What follows is a table of elastic constant C12, elastic constant C11 and minimum optical phonon frequency for 14 crystals that contain lead, all of it calculated with LDA in GPAW 26.7.0.

| crystal | C12 (GPa) | C11 (GPa) | min. optical phonon at Γ (cm⁻¹) |
|---|---|---|---|
| CsPbBr2Cl (P4/mmm) | 6.94 | 64.2 | −46.21 |
| CdPb2Se3 (P-3m1) | 47.95 | 96.9 | 52.48 |
| Pb2SeS (P4/mmm) | 66.48 | 105.3 | 21.44 |
| RbPbI3 (cubic perovskite) | 4.79 | 50.5 | −32.97 |
| LiPbBi (half-Heusler) | 34.05 | 34.8 | 90.35 |
| PbTiO3 (cubic perovskite) | 134.67 | 348.6 | −141.17 |
| BaPbO3 (cubic perovskite) | 69.82 | 257.1 | 72.60 |
| SnPb2TeSe2 (I4/mmm) | 60.56 | 95.0 | 24.36 |
| SiGe2Pb (P-4m2) | 30.41 | 108.8 | 50.74 |
| Zn2Pb (antifluorite) | 55.15 | 43.6 | 100.52 |
| YZnPb (half-Heusler) | 43.43 | 106.5 | 123.30 |
| HfPdPb (half-Heusler) | 105.96 | 199.7 | 131.61 |
| CaZrAl2Pb2 (I4mm) | 63.86 | 116.9 | 51.93 |
| YCdPb (half-Heusler) | 52.39 | 69.0 | 105.21 |

PbTiO3 has the highest elastic constant C12 here (134.67 GPa), while RbPbI3 sits at the other end with 4.79 GPa. Crystals with a higher elastic constant C11 mostly turn out to have a higher elastic constant C12 as well.

The tendency does not hold for SiGe2Pb compared with Zn2Pb. Although the elastic constant C11 of SiGe2Pb is higher (108.8 GPa against 43.6 GPa), its elastic constant C12, 30.41 GPa, is lower than the 55.15 GPa of Zn2Pb. YZnPb and SnPb2TeSe2 also go against the trend. With 106.5 GPa, the elastic constant C11 of YZnPb is higher than the 95.0 GPa of SnPb2TeSe2, but its elastic constant C12 is lower, at 43.43 GPa compared with 60.56 GPa. I list imaginary frequencies as negative numbers in the table. Wherever one appears, the structure is not stable as it stands.